Calculations with PBEsol, run in GPAW, gave the density of states near the Fermi level and formation energy of 12 crystals of space group I-4m2, which are listed in the table. The column for mean atomic mass was filled in from the formulas, not from the calculations.

\begin{tabular}{lrrr}
\hline
crystal & DOS within 0.2 eV of the Fermi level (states/eV per atom) & formation energy (eV/atom) & mean atomic mass (u) \\
\hline
Ti2Mo2CN & 0.80 & -0.6731 & 52.28 \\
RbCuAgBr4 & 0.19 & -0.7445 & 82.36 \\
InGeSbS4 & 0.11 & -0.3164 & 62.49 \\
TaAlGa2 & 0.16 & -0.2850 & 86.84 \\
NbVS4 & 0.49 & -0.8261 & 45.35 \\
CeFeCoGe2 & 1.12 & -0.5651 & 80.03 \\
CoNi2Ir3Si3 & 1.07 & -0.0053 & 93.03 \\
TiCoNiSi2 & 0.76 & -0.6740 & 44.33 \\
HfVNiSi2 & 0.96 & -0.5394 & 68.86 \\
TaAlAgRu & 0.93 & 0.0093 & 104.22 \\
CoNi2Pd3Si3 & 0.66 & -0.1625 & 64.43 \\
NbCoNiSi2 & 0.66 & -0.6175 & 53.34 \\
\hline
\end{tabular}

In this table, the density of states near the Fermi level and the formation energy showed no clear relation. CeFeCoGe2 gave the highest density of states near the Fermi level of all the crystals listed (1.12 states/eV per atom), and InGeSbS4 gave the lowest density of states near the Fermi level (0.11 states/eV per atom). Among the crystals in the table, 5 contain cobalt. Their mean density of states near the Fermi level came to 0.85 states/eV per atom, while the remaining crystals averaged 0.52 states/eV per atom. Whether all of these crystals can be made was not settled by these calculations. Some of them exist only on paper.